Using PBEsol in SIESTA 5.4.2, the Fermi velocity and density of states near the Fermi level were calculated for 12 crystals that contain gold, and the results are tabulated below. Each structure had first been relaxed with r2SCAN. Mean atomic masses are given for reference and follow from the formulae.

| crystal | mean Fermi velocity (×10⁵ m/s) | mean atomic mass (u) | DOS within 0.2 eV of the Fermi level (states/eV per atom) |
|---|---|---|---|
| MgAg2Au (Heusler) | 12.713 | 109 | 0.290 |
| AlNi2Au (F-43m) | 5.201 | 85 | 0.623 |
| Cu2AgAu (I4/mmm) | 11.456 | 108 | 0.285 |
| Ni2AuBi (F-43m) | 3.387 | 131 | 0.889 |
| ZrNbAu2 (Amm2) | 2.786 | 145 | 1.092 |
| NiAuSn2 (P-3m1) | 7.282 | 123 | 0.453 |
| AuPd (R-3m) | 4.888 | 152 | 0.686 |
| Ni2AuSn (F-43m) | 5.732 | 108 | 0.626 |
| InNi2Au (F-43m) | 5.194 | 107 | 0.671 |
| ScInAu2 (Heusler) | 7.217 | 138 | 0.452 |
| Cu2AuSn (P-6m2) | 9.645 | 111 | 0.419 |
| Au3Pd (I4/mmm) | 9.267 | 174 | 0.321 |

The highest Fermi velocity belongs to MgAg2Au and the lowest Fermi velocity to ZrNbAu2. Where the density of states near the Fermi level is higher, the Fermi velocity is mostly lower. Compare MgAg2Au with Cu2AgAu: the density of states near the Fermi level is 0.290 states/eV per atom against 0.285 states/eV per atom, so higher for MgAg2Au, while the Fermi velocity of MgAg2Au is higher, 12.713 ×10⁵ m/s against 11.456 ×10⁵ m/s.